Listed: formation energy and mean nearest-neighbour distance of 14 crystals that contain hafnium. All values were calculated with PBE in SIESTA.

| crystal | formation energy (eV/atom) | mean nearest-neighbour distance (Å) |
|---|---|---|
| HfWO5 (Pmn2_1) | -2.649 | 1.904 |
| ZrHfTi2O8 (Imm2) | -3.280 | 1.982 |
| HfTiW2O8 (Pmmm) | -2.568 | 2.001 |
| HfWO4 (Pmmm) | -2.621 | 2.042 |
| ZrHfO4 (Cmmm) | -3.486 | 2.104 |
| HfPbO4 (Cmmm) | -2.107 | 2.122 |
| Hf2TaNb2CN4 (Cm) | -1.357 | 2.193 |
| Zr2HfTiN4 (Imma) | -1.922 | 2.249 |
| ZrHf2C3 (P2/m) | -1.005 | 2.334 |
| ZrHfNi6 (P-6m2) | -0.492 | 2.521 |
| Hf2VWSi4 (Pmmm) | -0.206 | 2.577 |
| Hf2Pb2P3Cl3 (P-6m2) | -0.647 | 2.728 |
| ZrHfRe2W2 (Imm2) | -0.278 | 2.818 |
| ZrHfW2Mo2 (Imm2) | -0.149 | 2.843 |

Crystals with a larger mean nearest-neighbour distance mostly have a higher formation energy as well. Against the tendency, the formation energy of ZrHfO4 is lower than that of HfWO5 (-3.486 eV/atom against -2.649 eV/atom), although ZrHfO4 has the larger mean nearest-neighbour distance (2.104 Å against 1.904 Å).